### Table of films that contain antimony with their computed ionisation energy and minimum direct gap

Each row is one of 7 films that contain antimony, and the columns give the ionisation energy and minimum direct gap. The numbers are calculated, using PBEsol+D3(BJ) as implemented in SIESTA 5.4.2. These calculations use structures that were relaxed with a different method, PBEsol.

| crystal | crystal structure | film | ionisation energy (eV) | minimum direct gap (eV) |
|---|---|---|---|---|
| Al3SbAs2(100) | Imm2 | 4.1 Å | 5.34 | 1.9 |
| Al2B2SbAs3(010) | Cm | 3.7 Å | 5.23 | 1.6 |
| Sb2O3(001) | Pccn | 10.8 Å | 5.19 | 2.0 |
| In5Sb3AsP(11-20) | R3m | 4.5 Å | 4.93 | 1.6 |
| Ga4InSb4P(010) | Cm | 8.6 Å | 4.58 | 0.8 |
| AlGa2Sb3(100) | Imm2 | 8.7 Å | 4.56 | 0.8 |
| Ga2InSb2P(100) | I-4m2 | 8.5 Å | 4.35 | 0.2 |

As a rough pattern, crystals with a higher ionisation energy also tend to have a larger minimum direct gap, though not every pair follows it. One pair that breaks the pattern is Al3SbAs2(100) and Sb2O3(001). The ionisation energy of Al3SbAs2(100) is 5.34 eV and that of Sb2O3(001) is 5.19 eV, yet the minimum direct gap of Al3SbAs2(100), 1.9 eV, is smaller than the 2.0 eV of Sb2O3(001). If you scan the minimum direct gap column, the top value belongs to Sb2O3(001) with 2.0 eV and the bottom value to Ga2InSb2P(100) with 0.2 eV.